**Crystals that contain aluminium: refractive index and formation energy**

The following table gathers 6 crystals that contain aluminium. For each of them, the refractive index and formation energy were obtained by calculation with PBEsol in VASP.

| crystal | structure | long-wavelength refractive index | formation energy (eV/atom) |
|---|---|---|---|
| ScAlGaInO6 | R3 | 2.101 | −2.540 |
| AlSbO3 | R3m | 2.317 | −2.195 |
| YScAl2N4 | R-3m | 2.884 | −1.506 |
| ScAl2N3 | I-4m2 | 2.359 | −1.494 |
| MgAl2Se4 | I-42m | 2.399 | −0.934 |
| ZnAl2Se4 | spinel | 2.864 | −0.808 |

- The highest formation energy in the table belongs to ZnAl2Se4 (−0.808 eV/atom), the lowest to ScAlGaInO6 (−2.540 eV/atom).
- Crystals with a higher refractive index tend to have a higher formation energy as well, though the rule is not without exceptions.
- YScAl2N4 is an exception: its refractive index is higher than that of MgAl2Se4 (2.884 against 2.399), yet its formation energy is lower, −1.506 eV/atom against −0.934 eV/atom.
- In refractive index, YScAl2N4 and ZnAl2Se4 are almost alike, at 2.884 and 2.864. In formation energy they are not: YScAl2N4 has −1.506 eV/atom, ZnAl2Se4 has −0.808 eV/atom.